### Volume per atom, band gap on the k-point mesh and maximum atomic spin moment, computed for crystals with the spinel structure

Listed here are 17 crystals with the spinel structure with their volume per atom, band gap on the k-point mesh and maximum atomic spin moment. The values come from calculations with PBE+U, run in VASP. Gaps under 0.1 eV are given as zero. Only the formula is needed for the mean atomic mass, which is therefore not a result of the calculations.

```
crystal  volume per atom (Å³)  gap on the k-point mesh (eV)  mean atomic mass (u)  max. spin moment of an atom (μB)
MnIn2O4                  13.8                           1.1                 49.80                              4.61
Mn2InO4                  12.7                           0.0                 41.24                              4.37
CrPd2O4                  12.2                           0.0                 46.98                              3.46
Mn2AgO4                  12.2                           0.0                 40.25                              3.91
Cr2CdO4                  12.0                           2.6                 40.06                              2.99
Cr2AuO4                  12.0                           0.0                 52.14                              2.96
MnRh2O4                  11.9                           1.1                 46.39                              4.56
MnFe2O4                  11.5                           1.3                 32.95                              4.48
Fe2CoO4                  11.0                           1.1                 33.52                              4.28
Cr2CoO4                  10.8                           2.6                 32.42                              2.94
MnNi2O4                  10.6                           0.0                 33.76                              3.96
GaNi2O4                  10.3                           0.0                 35.87                              1.64
GeNi2O4                  10.3                           2.3                 36.29                              1.78
CoNi2O4                  10.1                           0.0                 34.33                              3.08
Al2CoO4                   9.8                           3.5                 25.27                              2.70
BeNi2O4                   8.8                           0.0                 27.20                              1.44
BeCo2O4                   8.2                           2.3                 27.27                              0.00
```

The volume per atom ranges from 8.2 Å³ for BeCo2O4 to 13.8 Å³ for MnIn2O4. Crystals with a higher mean atomic mass tend to have a larger volume per atom as well. Against the trend, GeNi2O4 combines a higher mean atomic mass than MnFe2O4 (36.29 u versus 32.95 u) with a smaller volume per atom (10.3 Å³ versus 11.5 Å³). Another exception is formed by CoNi2O4 and Cr2CoO4, since CoNi2O4 combines the higher mean atomic mass (34.33 u, versus 32.42 u for Cr2CoO4) with a volume per atom that is smaller (10.1 Å³, versus 10.8 Å³). The 6 crystals that contain manganese have a mean volume per atom of 12.1 Å³. The others average 10.5 Å³.